Results for sheets that contain sulfur: ionisation energy and effective electron mass

For 13 sheets that contain sulfur, the ionisation energy and effective electron mass were calculated with LDA in GPAW 26.7.0. The results follow. The geometries come from an earlier relaxation with r2SCAN+D3(BJ).

```
crystal	form	ionisation energy (eV)	electron mass (mₑ)
GaIn3Se3S	2 layers	5.74	0.160
Ga2SeS	single layer	6.15	0.180
InS	3 layers	6.05	0.200
ZnPS3	2 layers	6.19	0.230
BiSbS2I2	2 layers	5.67	0.290
HfSeS	2 layers	6.08	0.329
SnSeS	3 layers	6.37	0.342
W2Se3S	single layer	5.51	0.373
Zr2Se3S	2 layers	5.89	0.385
MoS2	2 layers	5.75	0.442
MoSeS	single layer	5.87	0.495
GaS	2 layers	5.96	0.516
ZrSeS	2 layers	6.11	0.545
```

No clear relation between effective electron mass and ionisation energy is apparent in this table.